Comparison of crystals that contain antimony by calculated volume per atom, formation energy and density

The table reports volume per atom, formation energy and density for 7 crystals that contain antimony. These values were not measured but calculated, with WC in GPAW. Unlike the other quantities, the mean atomic mass was not calculated but derived from the formula.

```
crystal             volume per atom (Å³)  formation energy (eV/atom)  mean atomic mass (u)  density (g/cm³)
GaIn2Sb3 (P3m1)                     32.4                      -0.083                110.77             5.68
AlSb (Cmcm)                         23.0                      -0.009                 74.37             5.37
In2SbP (P3m1)                       29.7                      -0.089                 95.59             5.35
AlIn2Sb2As (I-4m2)                  30.4                      -0.130                 95.84             5.24
Ga2In2SbP3 (Cmm2)                   24.8                      -0.190                 72.97             4.89
Ga4SbP3 (P-43m)                     22.4                      -0.269                 61.70             4.57
KSnSb (P6_3mc)                      35.6                      -0.331                 93.19             4.34
```

- A broad positive relation between density and formation energy is seen: the crystals with a higher density mostly show a higher formation energy.
- One deviation is seen for GaIn2Sb3 compared with AlSb: the density is higher for GaIn2Sb3 (5.68 g/cm³) than for AlSb (5.37 g/cm³), whereas the formation energy of GaIn2Sb3 (-0.083 eV/atom) is lower than that of AlSb (-0.009 eV/atom).
- Values of the density range from 4.34 g/cm³ for KSnSb to 5.68 g/cm³ for GaIn2Sb3.